## Table of distance to the site's neighbours and change in volume per atom for point defects in crystals that contain oxygen

The following table holds calculated distance to the site's neighbours and change in volume per atom for 9 point defects in crystals that contain oxygen. The calculations used PBEsol and were run in Quantum ESPRESSO 7.5.

```
crystal  crystal structure                                                              defect  mean distance to neighbours (Å)  change in volume (%)
MgZn2O3              P-3m1  Ag-doped, +3% biaxial strain in the (0001) plane, cell of 24 atoms                             2.28                 1.310
Zr3HfO8              P-4m2                                                             8.33% Y                             2.24                 0.926
BaO2                I4/mmm                                                               10% F                             2.18                 2.207
Mg3ZnO4               Pmm2                  16.7% Li, +0.75% biaxial strain in the (010) plane                             2.08                -1.737
HfO2              P4_2/nmc                                          Ta-doped, cell of 24 atoms                             2.01                -0.593
SiO2                rutile                                                             12.5% F                             1.99                11.120
TiMnO3                 R3c                                          Cr-doped, cell of 40 atoms                             1.99                -0.765
SrTiO3                 R3m                                                               25% V                             1.91                -1.653
TiO2                P6_222                                                             16.7% N                             1.88                 2.336
```

No crystal here exceeds SiO2 with 12.5% F in change in volume per atom, and none falls below Mg3ZnO4 with 16.7% Li. The table shows no clear relation between change in volume per atom and distance to the site's neighbours.